Calculated mean nearest-neighbour distance, density and formation energy for a set of crystals that contain scandium

Here we give the mean nearest-neighbour distance, density and formation energy for 8 crystals that contain scandium. These are calculated values, obtained with r2SCAN in the unnamed code. The mean atomic mass depends only on the formula, so it is not a result of the calculations.

\begin{tabular}{lrrrr}
\hline
crystal & mean atomic mass (u) & mean nearest-neighbour distance (Å) & density (g/cm³) & formation energy (eV/atom) \\
\hline
KScHf2O6 (I-42m) & 53.70 & 2.1500 & 7.06 & -3.36 \\
LuYSc2O6 (P4/mmm) & 44.98 & 2.1493 & 5.95 & -3.28 \\
Sc5AlN6 (P-3m1) & 27.98 & 2.2063 & 4.28 & -2.03 \\
Ba2ScCu3O7 (Pmmm) & 47.87 & 2.0447 & 6.23 & -1.99 \\
Sc4InN5 (I4/mmm) & 36.47 & 2.2351 & 5.20 & -1.72 \\
YScAsTe (Cm) & 84.10 & 2.8190 & 5.58 & -1.64 \\
ScTaS2 (P-6m2) & 72.51 & 2.5016 & 6.03 & -1.13 \\
ScAlSi (P-6m2) & 33.34 & 2.5751 & 3.12 & -0.50 \\
\hline
\end{tabular}

On the whole, the higher the formation energy, the larger the mean nearest-neighbour distance. Ba2ScCu3O7 goes against the trend when set beside KScHf2O6. Its formation energy is higher, −1.99 eV/atom against −3.36 eV/atom, while its mean nearest-neighbour distance is smaller, 2.0447 Å against 2.1500 Å.

The 3 crystals that contain oxygen have a mean formation energy of −2.88 eV/atom, compared with −1.40 eV/atom for the rest. The highest formation energy in the table, −0.50 eV/atom, is found for ScAlSi. At the other end, KScHf2O6 has the lowest formation energy, −3.36 eV/atom.